The entries of the following table give the maximum zone-centre phonon frequency without LO shift and band gap of 9 crystals that contain selenium, as computed with PBEsol+D3 in SIESTA.

| crystal | structure | max. phonon at Γ, no LO shift (cm⁻¹) | band gap (eV) |
|---|---|---|---|
| Na3LuCdSe4 | P-43m | 272.35 | 1.03 |
| AlAgSeS | I2_12_12_1 | 450.52 | 1.71 |
| Hg5TeSe4 | I-4m2 | 186.76 | 0.00 |
| InCuSe2 | P-4m2 | 222.52 | 0.00 |
| Cd5TeSe2S2 | I-4m2 | 298.29 | 0.64 |
| Ga2TeSe | R3m | 302.71 | 0.24 |
| Al2SeS | P6_3mc | 490.85 | 1.05 |
| MgZnSe2 | R3m | 314.10 | 1.81 |
| MgGaInSe4 | R3m | 322.38 | 0.15 |

The maximum zone-centre phonon frequency without LO shift and the band gap broadly rise together. Where the maximum zone-centre phonon frequency without LO shift is higher, the band gap is usually larger too. The trend does not hold for every pair. For MgGaInSe4 the maximum zone-centre phonon frequency without LO shift is 322.38 cm⁻¹, higher than the 272.35 cm⁻¹ of Na3LuCdSe4, but the band gap of MgGaInSe4 is 0.15 eV, which is smaller than the 1.03 eV found for Na3LuCdSe4. Al2SeS and MgZnSe2 also go against the tendency. Although the maximum zone-centre phonon frequency without LO shift of Al2SeS is higher (490.85 cm⁻¹ compared with 314.10 cm⁻¹ for MgZnSe2), its band gap of 1.05 eV is smaller than the 1.81 eV found for MgZnSe2.